# Calculated maximum shift of a host atom and outward shift of the neighbours for point defects in crystals that contain tin

The table lists maximum shift of a host atom and outward shift of the neighbours for 10 point defects in crystals that contain tin, calculated with GFN1-xTB in tblite.

| crystal | crystal structure | defect | max. shift of a host atom (Å) | mean outward shift of neighbours (Å) |
|---|---|---|---|---|
| Ge9Sn | R3m | Ge vacancy (site 6 of 9), cell of 29 atoms | 0.12 | −0.1 |
| SiSn | R3m | Sn vacancy (next to 1 Si and 3 Sn), cell of 31 atoms | 0.72 | −0.6 |
| Si3Sn | R3 | Si-on-Sn antisite (site 3 of 3), cell of 24 atoms | 0.24 | −0.2 |
| Si5SnC6 | C2 | C-on-Si antisite (site 1 of 3), cell of 36 atoms | 0.28 | −0.3 |
| Si3Ge3Sn2 | P3m1 | Si-on-Ge antisite (next to 4 Sn), cell of 32 atoms | 0.17 | 0.0 |
| Si4Ge5Sn | Imm2 | Si-on-Ge antisite (site 2 of 5), cell of 30 atoms | 0.03 | 0.0 |
| SiGe6Sn5 | P31m | Sn vacancy (site 2 of 2), cell of 35 atoms | 2.57 | −0.8 |
| Si2Ge7Sn | R3m | Ge-on-Sn antisite, cell of 40 atoms | 0.17 | −0.1 |
| Si14GeSn | Amm2 | Si vacancy (site 1 of 7), cell of 31 atoms | 1.24 | −0.4 |
| Si3Ge3SnC | P3m1 | Ge vacancy (site 2 of 3), cell of 31 atoms | 0.27 | −0.2 |

The maximum shift of a host atom and the outward shift of the neighbours largely run against each other: a larger maximum shift of a host atom usually comes with a smaller outward shift of the neighbours. The Si-on-Ge antisite in Si3Ge3Sn2 departs from this. Its maximum shift of a host atom is larger than that of the Ge vacancy in Ge9Sn (0.17 Å against 0.12 Å), yet its outward shift of the neighbours is larger (0.0 Å against −0.1 Å).